# Band gaps of crystals of three elements

The table below lists the band gaps of 7 crystals of three elements, calculated with PBEsol+D3(BJ) in Quantum ESPRESSO 7.5. These calculations were performed on structures relaxed earlier with PBEsol. The mean atomic mass listed in the table follows from the composition and requires no calculation.

| crystal | structure | mean atomic mass (u) | band gap (eV) |
|---|---|---|---|
| Hg7Se3S4 | R3m | 126 | 0.0 |
| Cu2GeSe3 | Cm | 73 | 0.0 |
| RbGeI3 | R3m | 108 | 0.3 |
| MgZn2O3 | Cmc2_1 | 34 | 1.4 |
| MgZn2O3 | I4/mmm | 34 | 1.5 |
| Mg3ZnO4 | C2/m | 25 | 3.2 |
| KLaO2 | R-3m | 53 | 3.8 |

The data indicate an inverse tendency: where the band gap is larger, the mean atomic mass is mostly lower. An exception is KLaO2: its band gap (3.8 eV) is larger than that of MgZn2O3 (Cmc2_1) (1.4 eV), yet its mean atomic mass (53 u) is higher than that of MgZn2O3 (Cmc2_1) (34 u).